**Exercise: lattice parameter a, formation energy and density of states near the Fermi level across crystals with the half-Heusler structure that contain platinum**

Here 14 crystals with the half-Heusler structure that contain platinum are compared by their lattice parameter a, formation energy and density of states near the Fermi level, each value calculated with PBE as implemented in VASP.

```
crystal	a (Å)	formation energy (eV/atom)	DOS within 0.2 eV of the Fermi level (states/eV per atom)
CuPtIr	5.75	0.57	1.9
CoCuPt	5.65	0.46	1.4
NiCuPt	5.64	0.37	1.5
PtMoSi	5.92	0.06	1.3
KInPt	6.99	-0.02	0.5
GaCuPt	5.80	-0.12	0.4
MnPtAs	6.01	-0.29	0.3
MnPtSn	6.21	-0.33	0.6
MnPtSb	6.23	-0.36	0.3
GaInPt	6.27	-0.48	0.4
AlInPt	6.23	-0.59	0.4
MgPtSb	6.35	-0.71	0.4
DyPtBi	6.78	-0.94	2.7
LuPtBi	6.67	-1.00	0.1
```

If the rows are compared pairwise, the one with the larger lattice parameter a usually has the lower formation energy. KInPt runs against this trend. Its lattice parameter a is larger than that of AlInPt (6.99 Å against 6.23 Å), yet its formation energy is higher (−0.02 eV/atom against −0.59 eV/atom). Among the crystals, 4 contain copper. Their mean lattice parameter a is 5.71 Å, while that of the others is 6.37 Å. Of all entries, KInPt shows the largest lattice parameter a (6.99 Å), while NiCuPt shows the smallest (5.64 Å). Both CuPtIr and GaCuPt have close values of lattice parameter a (5.75 Å and 5.80 Å), yet CuPtIr has a formation energy of 0.57 eV/atom and GaCuPt one of −0.12 eV/atom.